# Change in volume per atom and distance to the site's neighbours of aluminium-doped crystals that contain sulfur

Here are calculated change in volume per atom and distance to the site's neighbours for 12 aluminium-doped crystals that contain sulfur. The calculations were done with PET-OMat-S+D3(BJ) in UPET 0.3.1.

| crystal | crystal structure | defect | change in volume (%) | mean distance to neighbours (Å) |
|---|---|---|---|---|
| Ga3InSe3S | P3m1 | Al-doped, cell of 32 atoms | 0.013 | 2.3795 |
| SiS2 | Ibam | Al-doped, cell of 48 atoms | -0.169 | 2.2519 |
| Sn2SeS3 | Cm | Al-doped, cell of 24 atoms | -3.186 | 2.4782 |
| In4Se3S | P3m1 | Al-doped, cell of 32 atoms | -1.162 | 2.4259 |
| CdS | wurtzite | Al-doped, cell of 36 atoms | -1.466 | 2.2872 |
| ZnCd3S4 | P-43m | Al-doped, cell of 32 atoms | -0.089 | 2.2790 |
| ZnHgS2 | P3m1 | Al-doped, cell of 36 atoms | -2.036 | 2.2640 |
| ZnHgSeS | P3m1 | Al-doped, cell of 36 atoms | 0.220 | 2.3943 |
| Cu2ZnSnS4 | I-4 | Al-doped, cell of 32 atoms | -1.844 | 2.2649 |
| MgS | P6_3mc | Al-doped, cell of 48 atoms | -0.702 | 2.2800 |
| WMoTe2S2 | P-6m2 | Al-doped, cell of 24 atoms | 0.034 | 2.4450 |
| Sb2AsS2 | C2/m | Al-doped, cell of 30 atoms | -0.865 | 2.4928 |

Knowing the distance to the site's neighbours of a crystal here tells you little about its change in volume per atom. The distance to the site's neighbours hardly separates Al-doped CdS (2.2872 Å) from Al-doped ZnCd3S4 (2.2790 Å). The change in volume per atom does: -1.466 % against -0.089 %.